### Computed lattice parameter a, elastic constant C12, elastic constant C44 and elastic constant C11 for a set of crystals of the CsCl type

The following table gathers calculated values of the lattice parameter a, elastic constant C12, elastic constant C44 and elastic constant C11 for 6 crystals of the CsCl type. All of them come from HSE06 calculations carried out in the unnamed plane-wave code.

```
crystal,a (Å),C12 (GPa),C44 (GPa),C11 (GPa)
FeSn,3.075,92.9,7.6,327.05
CdPd,3.251,118.1,67.6,109.64
GaPd,3.086,131.2,41.0,170.58
CuPd,3.002,138.4,97.8,170.61
AlPd,3.052,143.6,85.2,211.55
VMo,3.041,169.2,18.3,415.67
```

In this set, no crystal exceeds CdPd in lattice parameter a (3.251 Å), and none falls below CuPd (3.002 Å). The lattice parameter a and the elastic constant C12 broadly run against each other: where the lattice parameter a is larger, the elastic constant C12 is usually lower. Compare CdPd with FeSn. Although CdPd has the larger lattice parameter a (3.251 Å versus 3.075 Å), its elastic constant C12 of 118.1 GPa is higher than that of FeSn, which is 92.9 GPa.